For 6 sheets that contain chlorine, the table gives the ionisation energy, mean nearest-neighbour distance, electron affinity and band gap as calculated with PBEsol+D3(BJ) using SIESTA.

```
crystal               form  ionisation energy (eV)  mean nearest-neighbour distance (Å)  electron affinity (eV)  band gap (eV)
Hg3SiPb2Cl18  single layer                     7.3                                2.489                     6.2          1.117
Cd3SiPb2Cl18  single layer                     7.5                                2.483                     6.2          1.266
Zn3SiPb2Cl18  single layer                     7.5                                2.395                     6.2          1.300
Mg3SiPb2Cl18  single layer                     7.7                                2.426                     6.3          1.420
LiBiBr2Cl2        3 layers                     6.7                                2.656                     4.1          2.607
ZnCdCl4           2 layers                     7.9                                2.505                     3.7          4.165
```

At 2.656 Å, the mean nearest-neighbour distance of LiBiBr2Cl2 is the largest in the table. That of Zn3SiPb2Cl18, at 2.395 Å, is the smallest. Where the electron affinity is larger, the mean nearest-neighbour distance is usually smaller. Mg3SiPb2Cl18 runs against this: its electron affinity is larger than that of Zn3SiPb2Cl18 (6.3 eV against 6.2 eV), yet its mean nearest-neighbour distance is larger (2.426 Å against 2.395 Å).